Calculated surface energy and work function for films that contain nickel

I ran PBEsol calculations in VASP for 9 films that contain nickel, and the table collects their surface energy and work function.

\begin{tabular}{lrrrr}
\hline
crystal & crystal structure & film & surface energy (J/m²) & work function (eV) \\
\hline
BeNi(110) & CsCl type & 9.1 Å & 2.607 & 5.28 \\
Zr2InNi2(100) & P4/mbm & 7.1 Å & 2.116 & 3.80 \\
Ni3Cu(111) & Cu3Au type & 4.0 Å & 2.088 & 5.13 \\
NiPtSi(110) & half-Heusler & 5.8 Å & 1.711 & 4.93 \\
AlNiCu(11-20) & P3m1 & 6.6 Å & 1.698 & 4.50 \\
Al4Ni3(001) & C2/m & 13.5 Å & 1.634 & 4.45 \\
ZnGaNi2(110) & P4/mmm & 4.0 Å & 1.563 & 4.72 \\
LuNiSb(110) & half-Heusler & 10.9 Å & 1.531 & 3.80 \\
YNi(001) & Pnma & 13.5 Å & 1.452 & 3.15 \\
\hline
\end{tabular}

I see a general tendency for a higher surface energy to go with a larger work function. Zr2InNi2(100) does not fit the trend. Compared with ZnGaNi2(110), its surface energy is higher (2.116 J/m² against 1.563 J/m²), while its work function is smaller (3.80 eV against 4.72 eV). Work function ranges from 3.15 eV for YNi(001) up to 5.28 eV for BeNi(110). The surface energy hardly separates Zr2InNi2(100) (2.116 J/m²) from Ni3Cu(111) (2.088 J/m²). The work function does: 3.80 eV against 5.13 eV.